# Films with (110) faces: work function and density of states near the Fermi level

Calculated values of work function and density of states near the Fermi level are given below for 18 films with (110) faces. All were obtained with LDA using GPAW 26.7.0. Structural relaxation was carried out in advance with PBE.

```
crystal,crystal structure,film,work function (eV),DOS within 0.2 eV of the Fermi level (states/eV per atom)
Co(110),fcc,5.0 Å,3.78,1.31
MgSnS2(110),P4/mmm,11.2 Å,3.86,0.02
HfN(110),rock salt,19.3 Å,3.89,0.39
TiC(110),rock salt,6.1 Å,3.98,0.24
ZrTiSi4(110),F222,6.4 Å,4.20,0.54
ZrHfC2(110),P4/mmm,9.4 Å,4.29,0.18
Sn(110),I4_1/amd,10.5 Å,4.44,0.56
TiSi(110),–,"7 Å, Si at the surface",4.67,0.96
HfTiSi2Ge2(110),F222,4.4 Å,4.73,0.61
Nb(110),bcc,11.7 Å,4.76,1.42
FeCo2Si(110),Heusler,6.0 Å,4.76,0.91
TaNb3(110),Fm-3m,11.7 Å,4.80,1.44
Al2NiRu(110),P4/mmm,8.5 Å,5.06,0.55
AlCo(110),CsCl type,10.1 Å,5.10,0.62
CdTe(110),rock salt,8.6 Å,5.13,0.23
MgHgS2(110),P4/mmm,16.3 Å,5.15,0.22
CuSnP2(110),I-42d,7.9 Å,5.19,0.47
Ir(110),fcc,8.2 Å,5.32,1.26
```

Among the crystals listed, TaNb3(110) has the highest density of states near the Fermi level, at 1.44 states/eV per atom, and MgSnS2(110) the lowest, at 0.02 states/eV per atom. Within this set of crystals, the density of states near the Fermi level shows no evident dependence on the work function. The density of states near the Fermi level is 0.61 states/eV per atom for HfTiSi2Ge2(110) and 1.42 states/eV per atom for Nb(110), a clear difference, even though the work function is almost the same (4.73 eV and 4.76 eV).